Calculations with PBE0 in VASP 6.6.1 provided the band gaps of 7 crystals that contain titanium, which are summarized in the table below. The crystal structures used here had been relaxed beforehand with PBEsol. Only the mean atomic mass is not a calculated quantity here. It is fixed by the formula.

| crystal | mean atomic mass (u) | band gap (eV) |
|---|---|---|
| TiSnSe4 (P222_1) | 80.41 | 2.268 |
| Sr2ZrTiO6 (P4/mmm) | 41.03 | 4.681 |
| BaTiO3 (Amm2) | 46.64 | 4.345 |
| ZrTiZn2O6 (R3) | 36.58 | 5.167 |
| ZrHf2TiO8 (I-4) | 52.01 | 5.786 |
| Mg2TiO4 (spinel) | 22.92 | 7.072 |
| ZrTi2Pb3O9 (P4/mmm) | 63.50 | 3.599 |

The largest band gap in the table belongs to Mg2TiO4, at 7.072 eV, and the smallest to TiSnSe4, at 2.268 eV. There is a general tendency for the mean atomic mass to be lower in crystals whose band gap is larger. Against this trend, ZrHf2TiO8 has a larger band gap than Sr2ZrTiO6 (5.786 eV versus 4.681 eV), and still the mean atomic mass of ZrHf2TiO8 is higher: 52.01 u against 41.03 u.